Comparing distance to the site's neighbours, gap between filled and empty levels and change in volume per atom across tellurium-doped crystals that contain sulfur

Here, 12 tellurium-doped crystals that contain sulfur are listed with their distance to the site's neighbours, gap between filled and empty levels and change in volume per atom. Each value was computed with r2SCAN+D3(BJ) in the unnamed plane-wave code.

| crystal | crystal structure | defect | mean distance to neighbours (Å) | gap between filled and empty levels (eV) | change in volume (%) |
|---|---|---|---|---|---|
| ZrS2 | CdI2 type | Te-doped, cell of 27 atoms | 2.89 | 0.930 | 3.001 |
| InSbS | C2/m | Te-doped, cell of 36 atoms | 2.86 | 1.251 | 1.804 |
| Ga8Se5S3 | P3m1 | Te-doped, cell of 48 atoms | 2.63 | 1.430 | 1.788 |
| Zn5HgSeS5 | P3m1 | Te-doped, cell of 48 atoms | 2.55 | 1.453 | 1.691 |
| Sb2AsS2 | C2/m | Te-doped, cell of 30 atoms | 2.77 | 0.259 | 2.489 |
| WMoSe2S2 | P3m1 | Te-doped, cell of 48 atoms | 2.69 | 0.694 | 0.858 |
| Mo2SBr2 | Cmcm | Te-doped, cell of 30 atoms | 2.77 | 0.071 | 0.719 |
| HfSn2SeS5 | P3m1 | Te-doped, cell of 36 atoms | 2.84 | 0.480 | 1.329 |
| In2S3 | R-3c | Te-doped, cell of 40 atoms | 2.68 | 0.000 | 1.597 |
| GeS2 | P4_2/nmc | Te-doped, cell of 24 atoms | 2.54 | 0.656 | 3.611 |
| As2S3 | P2_1/c | Te-doped, cell of 40 atoms | 2.63 | 2.007 | 1.658 |
| SnS2 | P6_3mc | Te-doped, cell of 54 atoms | 2.66 | 1.131 | 0.474 |

The largest change in volume per atom in the table belongs to Te-doped GeS2 (3.611 %). The smallest change in volume per atom belongs to Te-doped SnS2 (0.474 %). There is no obvious pattern linking the gap between filled and empty levels to the change in volume per atom in these data.